Listed here are 7 films with (11-20) faces with their density of states near the Fermi level, work function, mean nearest-neighbour distance and surface energy, as calculated with PBEsol in the unnamed code.

```
crystal            crystal structure    film  DOS within 0.2 eV of the Fermi level (states/eV per atom)  work function (eV)  mean nearest-neighbour distance (Å)  surface energy (J/m²)
TaNbN2(11-20)                  P-6m2   5.9 Å                                                      0.626               3.982                               2.0583                    2.9
TiTaWC3(11-20)                  P3m1   7.7 Å                                                      0.500               4.181                               2.0812                    3.4
Al4CuPt(11-20)                  R-3m   8.2 Å                                                      0.416               4.524                               2.4663                    1.5
PtTeSe(11-20)                   P3m1  11.8 Å                                                      0.415               5.005                               2.5147                    1.0
SrAlGe(11-20)                  P-6m2  12.9 Å                                                      0.371               3.797                               2.7660                    0.9
Si3GeSn2C4(11-20)                R3m   5.1 Å                                                      0.324               4.767                               1.9662                    1.4
ScGa3C3(11-20)                 P-6m2   5.1 Å                                                      0.228               4.009                               1.9844                    0.8
```

A higher density of states near the Fermi level mostly goes with a higher surface energy in this table. TaNbN2(11-20) has a higher density of states near the Fermi level than TiTaWC3(11-20) (0.626 states/eV per atom against 0.500 states/eV per atom), yet its surface energy is lower: 2.9 J/m² against 3.4 J/m². I compared the 3 crystals that contain carbon with the remainder. Their mean density of states near the Fermi level is 0.351 states/eV per atom, that of the others 0.457 states/eV per atom.